# Films with (110) faces and their ionisation energy and band gap

This table gives ionisation energy and band gap for 14 films with (110) faces. The values are not measured. They were calculated with PBE, using CP2K. Before these calculations, the structures had been relaxed with PBEsol, which is a different method.

| crystal | crystal structure | film | ionisation energy (eV) | band gap (eV) |
|---|---|---|---|---|
| Rb2NiF6(110) | Fm-3m | 8.9 Å | 7.79 | 1.5 |
| LiF(110) | rock salt | 4.3 Å | 6.96 | 5.8 |
| Ga5B2N7(110) | – | 11 Å, B at the surface | 6.20 | 1.3 |
| HgS(110) | zinc blende | 8.3 Å | 5.54 | 0.8 |
| NaI(110) | rock salt | 11.3 Å | 5.52 | 3.2 |
| Sn3TeSe3S2(110) | – | 8 Å, Te at the surface | 5.45 | 0.4 |
| HfSiO4(110) | F-43m | 5.8 Å | 5.27 | 0.9 |
| Mg3Zn2O5(110) | I4/mmm | 8.5 Å | 4.93 | 2.1 |
| Al5P3N2(110) | – | 10 Å, N at the surface | 4.79 | 0.2 |
| TiPtGe(110) | half-Heusler | 12.5 Å | 4.24 | 0.2 |
| Pb5Te4Se(110) | I4/mmm | 6.4 Å | 4.08 | 0.8 |
| Sn4PbSe5(110) | I4/mmm | 9.0 Å | 4.04 | 0.2 |
| YSc2N3(110) | I4/mmm | 4.6 Å | 2.90 | 0.4 |
| LaH3(110) | Fm-3m | 11.7 Å | 2.44 | 0.3 |

When the crystals are compared by ionisation energy, those with a higher ionisation energy mostly also have a larger band gap. The tendency does not hold for HgS(110) and Mg3Zn2O5(110). For HgS(110), the ionisation energy is 5.54 eV and the band gap is 0.8 eV. For Mg3Zn2O5(110), they are 4.93 eV and 2.1 eV. So HgS(110) has the higher ionisation energy but the smaller band gap. Among these crystals, the ionisation energy ranges from 2.44 eV for LaH3(110) to 7.79 eV for Rb2NiF6(110). For NaI(110) and Sn3TeSe3S2(110), the ionisation energy is 5.52 eV and 5.45 eV, respectively, which is nearly the same. The band gap is 3.2 eV and 0.4 eV, which is clearly different.